# Table of band gap and effective electron mass for crystals that contain oxygen

The table below lists band gap and effective electron mass for 6 crystals that contain oxygen, calculated with PBE in CP2K. The calculations used structures previously relaxed with PBEsol. The mean atomic mass needs no calculation. It is fixed by the formula.

```
crystal	structure	mean atomic mass (u)	band gap (eV)	electron mass (mₑ)
CO2	P6_3/mmc	14.7	3.98	0.8
Mg4Ga2O7	P6_3/mmc	26.8	2.52	0.3
Li2TaNbO6	Fm-3m	38.4	2.06	0.4
Zr2SiGeO8	P-4m2	34.3	1.45	0.3
RuSO	Pmn2_1	49.7	1.33	0.6
W3MoO12	P4	52.5	0.62	0.2
```

In most pairs of crystals, the one with the larger band gap has the lower mean atomic mass. Li2TaNbO6 and Zr2SiGeO8 run against this tendency. Li2TaNbO6 has the larger band gap, 2.06 eV against 1.45 eV, yet its mean atomic mass is higher: 38.4 u against 34.3 u. CO2 has the largest band gap, 3.98 eV, and W3MoO12 the smallest, 0.62 eV.

PBE usually gives band gaps that are smaller than those measured.